Calculated effective hole mass and volume per atom for crystals of space group R-3m

The table below gives the effective hole mass and volume per atom of 17 crystals of space group R-3m, calculated with r2SCAN in VASP.

```
crystal     hole mass (mₑ)  volume per atom (Å³)
NaAs3                0.126                 34.96
TlBiS2               0.241                 27.30
LaTlTe2              0.294                 38.31
SrP2C                0.300                 30.83
LaTlSe2              0.360                 32.35
YSc2AlN4             0.417                 11.43
LaTlS2               0.435                 29.36
Y6ScGaN8             0.506                 13.59
MgSn3C4N8            0.542                 14.68
Mg3ZnSe4             0.610                 20.02
LuSiO                0.614                 16.30
ZrHf3O8              0.713                 10.72
AuIrTe2              0.780                 27.19
Sc4Cu3AgO8           1.005                 13.10
Ba2MgB2O6            1.332                 12.42
CuRhO2               2.171                 11.76
NaAsF4               3.415                 12.44
```

As a rule, the crystals with a larger effective hole mass have a smaller volume per atom, though the rule is not strict. AuIrTe2 and YSc2AlN4 run against this: AuIrTe2 has the larger effective hole mass (0.780 mₑ against 0.417 mₑ), yet its volume per atom is larger (27.19 Å³ against 11.43 Å³). Consider LaTlS2 0.435 mₑ, LaTlSe2 0.360 mₑ, LaTlTe2 0.294 mₑ. One element is replaced by the next one down its group each time, and each time the effective hole mass goes down.